**Calculated ionisation energy, minimum direct gap and surface energy for films that contain hafnium**

Calculated with r2SCAN in VASP 6.6.1: ionisation energy, minimum direct gap and surface energy for 13 films that contain hafnium.

```
crystal,crystal structure,film,ionisation energy (eV),minimum direct gap (eV),surface energy (J/m²)
Sr2HfSiO6(110),Fm-3m,5.5 Å,4.8,1.99,2.451
HfO2(001),P4_2/mnm,8.0 Å,5.4,3.83,2.312
HfNiSn(110),half-Heusler,4.3 Å,4.3,0.58,1.882
HfSnO4(001),P2_1/c,8.0 Å,6.8,2.97,1.662
HfSiSe(100),P4/nmm,7.2 Å,4.8,0.18,1.575
SrHfO3(100),Pnma,8.7 Å,6.0,4.08,1.503
HfNbO4(100),P-42_1m,9.6 Å,4.4,0.62,1.075
ZrHf3O8(100),Cmmm,6.8 Å,7.7,4.53,0.995
HfGeO4(100),Cmmm,6.5 Å,8.4,2.29,0.915
HfSiO4(100),P-42_1m,6.7 Å,8.2,4.04,0.820
BaHfAs2(11-20),R-3m,8.0 Å,3.5,0.53,0.749
HfTe2(001),Fd-3m,11.3 Å,5.3,0.30,0.399
HfTiS4(010),Cmmm,8.4 Å,6.6,0.71,0.212
```

The minimum direct gap of ZrHf3O8(100), 4.53 eV, is the largest in the table. That of HfSiSe(100), 0.18 eV, is the smallest. A higher ionisation energy generally goes with a larger minimum direct gap here, though not in every case. HfGeO4(100) and SrHfO3(100) go against this: HfGeO4(100) has the higher ionisation energy (8.4 eV against 6.0 eV) but the smaller minimum direct gap (2.29 eV against 4.08 eV). The 8 crystals that contain oxygen have a mean minimum direct gap of 3.04 eV, the rest 0.46 eV.